Mean nearest-neighbour distance, formation energy and elastic constant C33 in a set of crystals that contain bromine

The table lists 14 crystals that contain bromine. For each, it gives the mean nearest-neighbour distance, formation energy and elastic constant C33. All values were calculated with PET-MAD-S 1.6+D3(BJ) in UPET.

```
crystal      structure  mean nearest-neighbour distance (Å)  formation energy (eV/atom)  C33 (GPa)
KLaBr4            R-3m                                 3.06                      -2.381      24.12
LiSbBr4           R-3m                                 2.83                      -0.874      59.98
MgPb2Br6         P-31m                                 2.77                      -1.402      44.66
Ca2BrCl3          P3m1                                 2.77                      -2.718      20.30
MgSn2Br6         P-31m                                 2.76                      -1.236      45.02
ZnCd3Br2Cl6       P3m1                                 2.62                      -1.351      25.55
MoAsBr             R3m                                 2.56                      -0.360      64.83
Zn3CdBr2Cl6       P3m1                                 2.53                      -1.333      27.01
ZnGeBr6             R3                                 2.51                      -0.905      26.68
Ca2H2BrCl         P4mm                                 2.51                      -1.724      29.23
Zn2BrCl3          P3m1                                 2.49                      -1.335      25.68
MoPBr           P6_3mc                                 2.48                      -0.364      68.58
Zn2PBr            P3m1                                 2.35                      -0.545      52.22
Zn2PBr             R3m                                 2.35                      -0.551      54.99
```

The formation energy and the elastic constant C33 tend to rise together. A higher formation energy usually comes with a higher elastic constant C33. Some crystals may not follow. ZnGeBr6 and MgPb2Br6 break this trend. ZnGeBr6 has the higher formation energy of the two, -0.905 eV/atom against -1.402 eV/atom. Yet its elastic constant C33 is lower: 26.68 GPa against 44.66 GPa.